The table below lists the maximum shift of a host atom, gap between filled and empty levels and defect formation energy of 10 point defects in crystals that contain tin, which I calculated with optB88-vdW in CP2K.

```
crystal    crystal structure                                               defect  max. shift of a host atom (Å)  gap between filled and empty levels (eV)  defect formation energy (eV)
Si3Ge4Sn                Pmm2                  Si-on-Sn antisite, cell of 32 atoms                           0.18                                     0.341                        -0.158
SnTe               rock salt                    Cu interstitial, cell of 33 atoms                           0.25                                     0.000                         1.213
Hf2SiSnO8              I-4m2           Hf vacancy (8-fold site), cell of 23 atoms                           0.36                                     0.580                        18.358
GeSnSe2               Pmc2_1                         Ge vacancy, cell of 31 atoms                           0.38                                     0.000                         1.798
ZrSnS4                  P2/m  S vacancy (next to 1 Sn and 2 Zr), cell of 23 atoms                           0.38                                     0.000                         1.506
Ge3Sn3N8                 P-6  N vacancy (next to 2 Ge and 1 Sn), cell of 27 atoms                           0.41                                     0.000                         1.389
PtSnSe2S2               P3m1   Pt-on-Se antisite (next to 3 Pt), cell of 24 atoms                           0.41                                     0.000                         1.101
PtSn3Se8                P2/m                    Pt interstitial, cell of 25 atoms                           0.54                                     0.042                         0.905
PtSnS4                 P-3m1                         Pt vacancy, cell of 23 atoms                           0.80                                     0.199                         3.967
SnS2                  P6_3mc            S vacancy (site 1 of 2), cell of 23 atoms                           0.84                                     0.461                         1.490
```

The S vacancy in ZrSnS4 and the S vacancy in SnS2 differ little in defect formation energy (1.506 eV versus 1.490 eV) and clearly in gap between filled and empty levels (0.000 eV versus 0.461 eV). Comparing gap between filled and empty levels with defect formation energy across these crystals gives no recognisable trend. Averaged over the 3 crystals that contain selenium, the gap between filled and empty levels is 0.014 eV, against 0.226 eV for the rest. For the defects, which are neutral, the energies assume exchange of atoms with the pure elements.